### Minimum direct gap, effective hole mass and density calculated for crystals that contain zirconium

For 6 crystals that contain zirconium, the minimum direct gap, effective hole mass and density were obtained from WC calculations in SIESTA 5.4.2 and are collected in the following table.

```
crystal            minimum direct gap (eV)  hole mass (mₑ)  density (g/cm³)
SrZrO3 (R3m)                           3.7             1.3            5.315
SrZr2PbO6 (Cmmm)                       3.1             0.5            6.847
Sr2ZrSnO6 (Fm-3m)                      3.9             1.2            5.760
ZrHgN2 (R-3m)                          1.3             0.6           10.029
Sr2ZrHfO6 (Fm-3m)                      3.4             1.2            6.435
Sr2ZrO4 (I4/mmm)                       3.2             1.4            5.118
```

In most cases, the density is lower where the effective hole mass is larger. Contrary to this tendency, ZrHgN2 has a larger effective hole mass than SrZr2PbO6 (0.6 mₑ against 0.5 mₑ), while its density is higher (10.029 g/cm³ against 6.847 g/cm³). The lowest density is obtained for Sr2ZrO4, with 5.118 g/cm³, and the highest for ZrHgN2, with 10.029 g/cm³.

It should be kept in mind that such calculations give no indication of whether every one of these crystals can be synthesized. Some are known only on paper.